Net spin moments per atom of crystals of three elements

For 9 crystals of three elements I calculated the net spin moments per atom with r2SCAN, using GPAW. The results are in the table below. The crystal structures were relaxed with PBE before these calculations. The mean atomic mass needs no calculation and follows directly from each formula.

| crystal | net moment per atom (μB) | mean atomic mass (u) |
|---|---|---|
| Cr2CN (P-3m1) | 0.9 | 32.5 |
| TiCrC2 (Fd-3m) | 0.4 | 31.0 |
| MnGaNi2 (Heusler) | 1.2 | 60.5 |
| MnAs2O6 (P-31m) | 0.6 | 33.4 |
| MoSO (half-Heusler) | 0.7 | 48.0 |
| CrFe3O6 (R3) | 0.2 | 31.6 |
| Mn2CoNi (Pmmm) | 0.3 | 56.9 |
| MnNi2Sn (Heusler) | 1.1 | 72.8 |
| MnCrSe2 (P-3m1) | 2.1 | 66.2 |

The largest net spin moment per atom in the table belongs to MnCrSe2 (2.1 μB), the smallest to CrFe3O6 (0.2 μB). Sorting by mean atomic mass puts the crystals roughly, but not exactly, in order of rising net spin moment per atom. Mn2CoNi does not fit the trend. Compared with Cr2CN, its mean atomic mass is higher (56.9 u against 32.5 u), while its net spin moment per atom is smaller (0.3 μB against 0.9 μB). For the crystals that contain manganese, 5 in all, the net spin moment per atom averages 1.1 μB. For the remaining ones it averages 0.6 μB.